# Computed Drude plasma energy, product of resistivity and mean free path and volume per atom of selected crystals with the rock-salt structure

For 9 crystals with the rock-salt structure, the table lists Drude plasma energy, product of resistivity and mean free path and volume per atom as calculated at the LDA level in VASP 6.6.1.

| crystal | Drude plasma energy (eV) | resistivity × mean free path (×10⁻¹⁶ Ω m²) | volume per atom (Å³) |
|---|---|---|---|
| NbC | 7.514 | 7.097 | 10.86 |
| TaC | 8.306 | 6.923 | 10.83 |
| TiN | 8.009 | 5.853 | 9.11 |
| YS | 7.085 | 9.516 | 19.92 |
| HfN | 9.505 | 6.393 | 11.11 |
| LuS | 7.574 | 8.921 | 18.30 |
| ScSb | 3.160 | 34.911 | 23.80 |
| HfC | 3.462 | 28.238 | 12.00 |
| LaTe | 5.070 | 13.524 | 32.02 |

I see a general tendency for product of resistivity and mean free path and volume per atom to increase together. HfC and YS go against this: HfC has the larger product of resistivity and mean free path of the two (28.238 ×10⁻¹⁶ Ω m² against 9.516 ×10⁻¹⁶ Ω m²), yet its volume per atom is smaller (12.00 Å³ against 19.92 Å³).

LaTe has the largest volume per atom in the table, at 32.02 Å³, and TiN the smallest, at 9.11 Å³. Among the 3 entries that contain carbon, the volume per atom averages 11.23 Å³. The remaining crystals average 19.04 Å³.